The table below lists the work function and density of states near the Fermi level of 8 films with (100) faces, all of which were calculated with PBE in SIESTA. The structures used here were relaxed beforehand with PBEsol.

| crystal | crystal structure | film | work function (eV) | DOS within 0.2 eV of the Fermi level (states/eV per atom) |
|---|---|---|---|---|
| NbWMo(100) | Fmm2 | 4.8 Å | 3.446 | 1.407 |
| LaPd2Ge2(100) | I4/mmm | 4.3 Å | 3.749 | 0.816 |
| Mn2SiGe(100) | P2_1 | 13.7 Å | 4.096 | 0.645 |
| PtBi2(100) | I4/mmm | 8.5 Å | 4.125 | 0.470 |
| Al6Co2RhRu3(100) | P2/m | 6.2 Å | 4.555 | 0.899 |
| CoNiIrSi6(100) | I4mm | 5.7 Å | 4.755 | 0.377 |
| TlCu2Se2(100) | I4/mmm | 5.7 Å | 5.119 | 0.536 |
| CrO2(100) | P4_2/mnm | 8.8 Å | 5.886 | 0.360 |

Looking across the table, the density of states near the Fermi level and the work function mostly move in opposite directions, so that a higher density of states near the Fermi level usually comes with a smaller work function. This tendency does not hold everywhere. Al6Co2RhRu3(100) has a higher density of states near the Fermi level than Mn2SiGe(100) (0.899 states/eV per atom against 0.645 states/eV per atom), yet its work function of 4.555 eV is larger than the 4.096 eV of Mn2SiGe(100).